Formation energy and band gap for a set of crystals that contain calcium

The table covers 8 crystals that contain calcium. Their formation energy and band gap were not measured but calculated, using PBEsol as implemented in Quantum ESPRESSO. The column of mean atomic mass was derived from the chemical formula alone and was not calculated.

| crystal | mean atomic mass (u) | formation energy (eV/atom) | band gap (eV) |
|---|---|---|---|
| CaLi2Nb2O7 (Cmcm) | 29.31 | -2.765 | 2.0 |
| SrCaPb2O6 (I-42m) | 63.81 | -1.758 | 0.2 |
| CaLi4Ta4PbO14 (Cmmm) | 50.95 | -2.671 | 2.1 |
| CaRu2PbO6 (I-42m) | 54.54 | -1.445 | 0.0 |
| Ca2RuO4 (Cmce) | 35.03 | -2.212 | 0.0 |
| CaIn2Se4 (Aem2) | 83.66 | -0.852 | 1.3 |
| BaCa3S4 (Pm-3m) | 48.23 | -2.093 | 1.9 |
| SrCaF4 (Fd-3m) | 33.95 | -3.953 | 6.8 |

Where the formation energy was higher, the band gap was mostly smaller. Not every pair followed it. CaIn2Se4 had a higher formation energy than Ca2RuO4 (-0.852 eV/atom against -2.212 eV/atom), but a band gap of 1.3 eV, which was larger than the 0.0 eV of Ca2RuO4. The 5 crystals that contain oxygen averaged 0.9 eV in band gap, while all other crystals averaged 3.3 eV.